### Calculated density and mean nearest-neighbour distance of crystals that contain fluorine

Below are 14 crystals that contain fluorine. Their density and mean nearest-neighbour distance come from calculations with MACE-MPA-0 in MACE. The mean atomic mass is not a calculated result. It follows from the formula.

| crystal | structure | density (g/cm³) | mean nearest-neighbour distance (Å) | mean atomic mass (u) |
|---|---|---|---|---|
| MgF2 | P4_2/mnm | 3.019 | 2.0201 | 21 |
| CaLiAlF6 | P-31c | 2.852 | 1.9102 | 21 |
| LiMnF3 | R-3 | 3.233 | 2.0604 | 24 |
| NaNiF3 | Cmcm | 3.922 | 2.0947 | 28 |
| VF2 | rutile | 3.780 | 2.1113 | 30 |
| KCuF3 | cubic perovskite | 3.872 | 2.2149 | 32 |
| Sr2MnGaO5F | Pmmm | 5.499 | 2.0960 | 40 |
| LiBiF6 | R-3 | 4.447 | 2.0506 | 41 |
| MgCd3F8 | Immm | 4.749 | 2.1267 | 43 |
| BaNiF4 | Cmc2_1 | 4.836 | 2.1252 | 45 |
| SrCdF4 | R-3m | 4.977 | 2.4103 | 46 |
| Rb3RuF6 | I4/mmm | 3.748 | 2.2430 | 47 |
| Cd2HgF6 | P-3m1 | 6.953 | 2.3824 | 60 |
| CsPbF3 | cubic perovskite | 5.575 | 2.6577 | 79 |

The highest density belongs to Cd2HgF6, with 6.953 g/cm³. The lowest density belongs to CaLiAlF6, with 2.852 g/cm³. There is a trend in the table. Crystals with a higher density tend to have a higher mean atomic mass. The trend does not hold for Sr2MnGaO5F and Rb3RuF6. Sr2MnGaO5F has a density of 5.499 g/cm³ and Rb3RuF6 one of 3.748 g/cm³. Still, the mean atomic mass of Sr2MnGaO5F is lower: 40 u against 47 u. Rb3RuF6 is less dense than Sr2MnGaO5F even with heavier atoms. Its volume per atom is larger. It is 20.9 Å³ for Rb3RuF6 and 12.0 Å³ for Sr2MnGaO5F. A similar density does not mean a similar mean atomic mass. Sr2MnGaO5F and CsPbF3 have 5.499 g/cm³ and 5.575 g/cm³ for density. For mean atomic mass they have 40 u and 79 u.